For 7 crystals of space group R3m, the table gives effective hole mass, formation energy and minimum direct gap. The values come from PBEsol calculations run in Quantum ESPRESSO.

| crystal | hole mass (mₑ) | formation energy (eV/atom) | minimum direct gap (eV) |
|---|---|---|---|
| HfGeO3 | 1.400 | -2.573 | 3.6 |
| MgAlInO4 | 2.549 | -2.476 | 2.8 |
| MgZn4S5 | 0.461 | -0.933 | 2.2 |
| ZnCd3Te3Se | 0.137 | -0.402 | 0.4 |
| Al2In3P5 | 0.232 | -0.330 | 1.2 |
| Zn4HgTe5 | 0.149 | -0.323 | 0.4 |
| Pb5Se4S | 0.530 | -0.322 | 1.1 |

On the whole, minimum direct gap runs against formation energy: where the formation energy is higher, the minimum direct gap tends to be smaller. Compare Pb5Se4S with ZnCd3Te3Se. Pb5Se4S has the higher formation energy, -0.322 eV/atom against -0.402 eV/atom, and still its minimum direct gap of 1.1 eV is larger than the 0.4 eV of ZnCd3Te3Se.